### Table of minimum optical phonon frequency, maximum zone-centre phonon frequency without LO shift, mean nearest-neighbour distance and band gap for crystals that contain lanthanum

This table holds 13 crystals that contain lanthanum. Its columns give the minimum optical phonon frequency, maximum zone-centre phonon frequency without LO shift, mean nearest-neighbour distance and band gap. All values came from PBEsol calculations in VASP.

```
crystal             min. optical phonon at Γ (cm⁻¹)  max. phonon at Γ, no LO shift (cm⁻¹)  mean nearest-neighbour distance (Å)  band gap (eV)
LaAuSb2 (P4/nmm)                               38.7                                 157.9                               3.0093          0.000
NaLi2LaBi2 (P-3m1)                             66.9                                 335.9                               2.9621          0.209
LaAl3Ag2 (P6/mmm)                              94.8                                 382.5                               2.7840          0.000
La3InN (Pm-3m)                                 79.4                                 313.2                               2.7416          0.000
LaAlSe3 (I-4m2)                                16.4                                 358.1                               2.6318          0.161
LaAlS3 (R-3c)                                  29.1                                 384.6                               2.4707          1.335
LaNbS4 (C2/c)                                  65.9                                 416.3                               2.4541          0.315
LaSO (Cmce)                                    68.0                                 502.2                               2.2797          1.374
SrLaInO4 (I4mm)                              −101.9                                 703.9                               2.1655          2.843
La4Zr3O12 (R-3)                                71.4                                 735.2                               2.1394          3.938
LaLuSc2O6 (R3)                                113.0                                 655.9                               2.1005          4.333
LiLaO2 (P6_3/mmc)                              20.5                                 860.3                               1.9447          3.088
LaScAl2O6 (P-3m1)                             107.2                                 840.9                               1.9319          3.537
```

The 6 crystals that contain oxygen had a mean band gap of 3.186 eV. The others averaged 0.289 eV. Band gap and mean nearest-neighbour distance tended to move in opposite directions. A larger band gap usually came with a smaller mean nearest-neighbour distance. NaLi2LaBi2 went against this. Its band gap was larger than that of La3InN (0.209 eV against 0.000 eV). Yet its mean nearest-neighbour distance was larger: 2.9621 Å against 2.7416 Å. A negative phonon frequency in the table was not a real negative value. It stood for an imaginary frequency. Imaginary frequencies indicated that the structure was unstable in this form.